Below are 9 films that contain selenium. The columns give their band gap and ionisation energy. These values come from rSCAN calculations in VASP. The geometry of each crystal was first relaxed with PBE.

| crystal | crystal structure | film | band gap (eV) | ionisation energy (eV) |
|---|---|---|---|---|
| BaPbSeS(11-20) | R3m | 9.0 Å | 2.204 | 4.33 |
| Na2Se(110) | antifluorite | 19.4 Å | 2.363 | 4.87 |
| Pb5SeS4(010) | C2/m | 8.6 Å | 1.602 | 4.91 |
| Ge2SnTe2Se(11-20) | P3m1 | 4.2 Å | 0.972 | 4.99 |
| PbSe(110) | rock salt | 4.4 Å | 1.812 | 5.06 |
| Sb2Te2Se(010) | Pm | 14.7 Å | 0.483 | 5.09 |
| MgHg2Te2Se(100) | I-4m2 | 9.2 Å | 1.103 | 5.62 |
| BeSe(11-20) | wurtzite | 11.0 Å | 3.582 | 6.39 |
| Zr2Ti2SeO7(100) | – | 8 Å, Se at the surface | 2.767 | 7.37 |

There is no clear trend of the ionisation energy with the band gap in this table. Of all crystals here, Zr2Ti2SeO7(100) has the highest ionisation energy. Its value is 7.37 eV. The lowest ionisation energy is that of BaPbSeS(11-20), at 4.33 eV. The 3 crystals that contain lead have a mean ionisation energy of 4.77 eV. The remaining crystals average 5.72 eV.